The table lists the effective hole mass and lattice parameter a of 16 crystals of space group P31m, calculated with LDA in CP2K. The mean atomic mass column is taken from the formulas rather than computed.

\begin{tabular}{lrrr}
\hline
crystal & hole mass (mₑ) & mean atomic mass (u) & a (Å) \\
\hline
Al3GaIn2N6 & 0.51 & 38.70 & 5.6021 \\
Al6As3P2N & 0.32 & 38.55 & 6.5197 \\
Si5GeC6 & 0.71 & 23.76 & 5.3168 \\
Al5GaN6 & 0.66 & 24.06 & 5.3566 \\
Al2GaB3N6 & 0.87 & 20.01 & 4.9015 \\
Si5GeSn3C9 & 0.50 & 37.63 & 5.5866 \\
AlGa5N6 & 0.53 & 38.30 & 5.4579 \\
Al2InB3N6 & 0.91 & 23.77 & 5.0075 \\
Al3Ga2InP6 & 0.30 & 43.42 & 6.7030 \\
AlGa5P6 & 0.27 & 46.79 & 6.5995 \\
ScAl2Ga3As6 & 0.27 & 63.14 & 6.9848 \\
MgZn2Cd3Te6 & 0.22 & 104.82 & 7.7057 \\
Al4Te2SeS & 0.34 & 59.27 & 6.6320 \\
Al3Ga3Sb2As3P & 0.18 & 65.78 & 7.0023 \\
Mg6TeSe5 & 0.48 & 55.69 & 7.3701 \\
AlGa5As6 & 0.11 & 68.76 & 6.8641 \\
\hline
\end{tabular}

Across the table, effective hole mass and mean atomic mass mostly move in opposite directions, a larger effective hole mass usually meaning a lower mean atomic mass. Despite an effective hole mass of 0.34 mₑ, larger than the 0.30 mₑ of Al3Ga2InP6, Al4Te2SeS has a mean atomic mass of 59.27 u, which is higher than the 43.42 u of Al3Ga2InP6. In the series AlGa5N6 0.53 mₑ, AlGa5P6 0.27 mₑ, AlGa5As6 0.11 mₑ, each step down the group brings a drop in effective hole mass.